**Table of films that contain sulfur with electron affinity, ionisation energy and minimum direct gap**

We calculate electron affinity, ionisation energy and minimum direct gap for 9 films that contain sulfur with HSE06, running VASP, and list the results below. The structures come from an earlier relaxation with r2SCAN, a different method from the one used here.

| crystal | crystal structure | film | electron affinity (eV) | ionisation energy (eV) | minimum direct gap (eV) |
|---|---|---|---|---|---|
| Pb4Te2SeS(010) | C2/m | 6.6 Å | 4.2 | 4.6 | 0.58 |
| PbS(001) | rock salt | 14.9 Å | 3.3 | 4.6 | 1.37 |
| PtS(101) | P4_2/mmc | 18.1 Å | 4.7 | 6.1 | 1.55 |
| ZnCd2Hg3Te3S3(010) | Cm | 6.5 Å | 4.1 | 5.9 | 1.80 |
| CdHg4S5(100) | Imm2 | 6.2 Å | 4.3 | 6.2 | 1.89 |
| ZnHgSeS(11-20) | R3m | 6.0 Å | 4.0 | 6.3 | 2.30 |
| ZnHgS2(10-10) | P6_3mc | 3.4 Å | 3.7 | 6.0 | 2.36 |
| GaInS3(100) | C2/m | 8.0 Å | 4.9 | 7.5 | 2.78 |
| Cd4Te2SeS(11-20) | R3m | 4.4 Å | 3.3 | 6.1 | 2.81 |

We see a general tendency for a higher ionisation energy to go with a larger minimum direct gap. ZnHgSeS(11-20) and Cd4Te2SeS(11-20) do not fit the tendency. With the higher ionisation energy (6.3 eV against 6.1 eV), ZnHgSeS(11-20) still has the smaller minimum direct gap (2.30 eV against 2.81 eV).

Cd4Te2SeS(11-20) has the largest minimum direct gap in the table, at 2.81 eV, and Pb4Te2SeS(010) the smallest, at 0.58 eV. CdHg4S5(100) matches Cd4Te2SeS(11-20) closely in ionisation energy (6.2 eV against 6.1 eV) but not in minimum direct gap, where it has 1.89 eV against 2.81 eV.